Here we report the band gap and ionisation energy for 6 sheets that contain sulfur, all calculated with LDA using Quantum ESPRESSO 7.5.

```
crystal          form  band gap (eV)  ionisation energy (eV)
PtS2         4 layers           0.25                   5.343
ZrS2         3 layers           0.80                   6.447
SiS2         2 layers           1.23                   6.523
GaInSeS  single layer           1.33                   5.930
TaReS4   single layer           1.40                   5.952
WMoSe3S  single layer           1.68                   5.579
```

WMoSe3S has the largest band gap in the table, at 1.68 eV, and PtS2 has the smallest, at 0.25 eV. We see no clear link between the band gap and the ionisation energy across this table.